The maximum gap near the Fermi level and outward shift of the neighbours of 12 oxygen vacancies are given in the table. All of them were obtained from calculations with PBE in VASP.

\begin{tabular}{lrrrr}
\hline
crystal & crystal structure & defect & max. gap near the Fermi level (eV) & mean outward shift of neighbours (Å) \\
\hline
AlGaIn2O6 & P-6m2 & O vacancy (next to 1 Al), cell of 29 atoms & 0.833 & 0.2 \\
Li2O & antifluorite & O vacancy, cell of 23 atoms & 2.134 & 0.1 \\
Mg5ZnO6 & P-6m2 & O vacancy (site 2 of 4), cell of 35 atoms & 1.411 & 0.0 \\
ZrHfTi2O8 & Pm & O vacancy (site 1 of 8), cell of 23 atoms & 2.639 & 0.0 \\
Hf2GeSnO8 & Cmm2 & O vacancy (site 3 of 4), cell of 23 atoms & 1.385 & -0.1 \\
SiGe3O8 & Immm & O vacancy (site 3 of 3), cell of 35 atoms & 1.490 & -0.1 \\
MgZnAl4O8 & Cm & O vacancy (site 4 of 8), cell of 27 atoms & 2.565 & -0.1 \\
SnO & – & O vacancy, sheet, cell of 35 atoms & 1.377 & -0.1 \\
Mg2Zn3CdO6 & P3m1 & O vacancy (site 4 of 6), cell of 35 atoms & 0.737 & -0.2 \\
CdO & zinc blende & O vacancy, cell of 31 atoms & 1.004 & -0.2 \\
CrAuO2 & R-3m & O vacancy, cell of 27 atoms & 0.825 & -0.2 \\
ZnH2O2 & – & O vacancy, sheet, cell of 34 atoms & 2.368 & -1.1 \\
\hline
\end{tabular}

Of the crystals in the table, the O vacancy in ZrHfTi2O8 has the largest maximum gap near the Fermi level (2.639 eV) and the O vacancy in Mg2Zn3CdO6 the smallest maximum gap near the Fermi level (0.737 eV). I could not find any clear connection between the maximum gap near the Fermi level and the outward shift of the neighbours in these crystals.